Films that contain oxygen: minimum direct gap, electron affinity and ionisation energy

For 9 films that contain oxygen, the minimum direct gap, electron affinity and ionisation energy were calculated with the unnamed code at the r2SCAN+D3(BJ)-ATM level and are given in the table. Structural relaxation had been carried out beforehand with r2SCAN.

```
crystal,crystal structure,film,minimum direct gap (eV),electron affinity (eV),ionisation energy (eV)
TiO2(11-20),P6_222,9.5 Å,3.4,4.16,7.6
ZrHf3O8(100),Cmmm,10.3 Å,3.2,4.15,7.2
AlInCu2O4(10-10),P-3m1,5.3 Å,1.5,4.07,4.9
ScIn2Cu3O6(010),C2/m,4.9 Å,1.0,3.64,4.6
MgZn4O5(110),I4/mmm,8.5 Å,2.0,3.38,5.1
LiNbO3(001),C2/c,9.8 Å,3.2,3.27,6.5
KNa2AsO4(100),I-42m,14.3 Å,3.9,2.65,6.5
LiNbO2(11-20),P6_3/mmc,5.7 Å,0.2,2.58,2.8
LaYO3(10-10),R32,3.5 Å,3.9,1.45,5.1
```

For most crystals in the table, a larger minimum direct gap corresponds to a higher ionisation energy. LaYO3(10-10) has a larger minimum direct gap than ZrHf3O8(100) (3.9 eV against 3.2 eV), but its ionisation energy is lower (5.1 eV against 7.2 eV). With 7.6 eV, TiO2(11-20) has the highest ionisation energy in the table, while LiNbO2(11-20) has the lowest, 2.8 eV.